## Table of maximum atomic spin moments: crystals that contain manganese

The maximum atomic spin moments of 15 crystals that contain manganese were computed with VASP, using r2SCAN, and are shown in the following table. All structures come from a preceding relaxation carried out with PBE+U. Unlike the other columns, the mean atomic mass is taken from the formula, not from the calculations.

| crystal | max. spin moment of an atom (μB) | mean atomic mass (u) |
|---|---|---|
| MnTlCuO2 (Pnma) | 4.1 | 71.0 |
| V2MnPb3O9 (Cmcm) | 4.4 | 61.5 |
| Mn3Tl2O7 (P-1) | 2.9 | 57.1 |
| Sr2MnO3 (C2/c) | 4.2 | 46.4 |
| Sr4VMnO8 (Cmmm) | 3.6 | 41.7 |
| Mn3NiAg2O8 (P6_3mc) | 3.0 | 40.5 |
| KMnSbO4 (R-3) | 4.5 | 40.0 |
| Mn8TlO13 (R-3) | 3.9 | 38.7 |
| KMnCoO4 (Pmmn) | 2.9 | 31.0 |
| MnCoSiO4 (Pnma) | 4.5 | 29.4 |
| K2Mn6O13 (C2/m) | 3.0 | 29.3 |
| K2MnCoF8 (P2_1/c) | 3.7 | 28.7 |
| K2V4MnO13 (I4mm) | 2.5 | 27.2 |
| Mg3MnFeO5 (Cm) | 4.5 | 26.4 |
| RbMnB3F12 (Cm) | 4.7 | 23.6 |

Knowing the maximum atomic spin moment of a crystal in this table tells little about its mean atomic mass. If we separate the 5 crystals that contain potassium from the rest, their mean maximum atomic spin moment is 3.3 μB, against 4.0 μB for the rest. The largest maximum atomic spin moment in the table belongs to RbMnB3F12, at 4.7 μB. The smallest belongs to K2V4MnO13, at 2.5 μB.